Oxygen interstitials in crystals that contain oxygen and their defect formation energy and gap between filled and empty levels

Below are the defect formation energy and gap between filled and empty levels of 18 oxygen interstitials in crystals that contain oxygen. All values come from PBEsol calculations run in VASP.

```
crystal,crystal structure,defect,defect formation energy (eV),gap between filled and empty levels (eV)
Zr3TiO8,I-42m,"O interstitial, cell of 25 atoms",1.613,3.03
La2Ti2O7,Cmc2_1,"O interstitial, cell of 45 atoms",0.970,2.83
Zn3CdSn2O8,Pm,"O interstitial, cell of 29 atoms",1.379,0.65
AlInO3,R32,"O interstitial, cell of 41 atoms",1.667,2.31
Al2GaInO6,Cm,"O interstitial, cell of 31 atoms",1.855,2.63
SiO2,rutile,"O interstitial, cell of 49 atoms",5.366,5.30
In2O3,Ia-3,"O interstitial, cell of 41 atoms",1.618,0.65
BaMnO3,cubic perovskite,"O interstitial, cell of 41 atoms",2.287,0.08
TiSi3O8,C2/m,"O interstitial, cell of 37 atoms",3.088,2.05
NiCO3,R-3c,"O interstitial, cell of 41 atoms",3.389,0.36
Li14P2N6O3,P-3,"O interstitial, cell of 26 atoms",-0.957,3.82
Li2O,antifluorite,"O interstitial, cell of 49 atoms",6.822,4.02
BaTi2PbO6,Pmm2,"O interstitial, cell of 31 atoms",1.446,1.55
LaYNb2O8,C2,"O interstitial, cell of 25 atoms",1.261,3.10
SrTi2PbO6,Amm2,"O interstitial, cell of 31 atoms",1.392,1.69
Sc2AlInO6,R3,"O interstitial, cell of 41 atoms",1.502,3.75
HfTi2VO8,P2/m,"O interstitial, cell of 25 atoms",1.344,0.00
MgGa2O4,spinel,"O interstitial, cell of 29 atoms",1.995,2.38
```

As far as this table goes, knowing the defect formation energy says little about the gap between filled and empty levels. Although the O interstitial in Zr3TiO8 and the O interstitial in In2O3 have nearly the same defect formation energy (1.613 eV and 1.618 eV), their gaps between filled and empty levels differ clearly, at 3.03 eV and 0.65 eV.

All defects considered here are neutral. Their energies refer to atoms exchanged with the pure elements.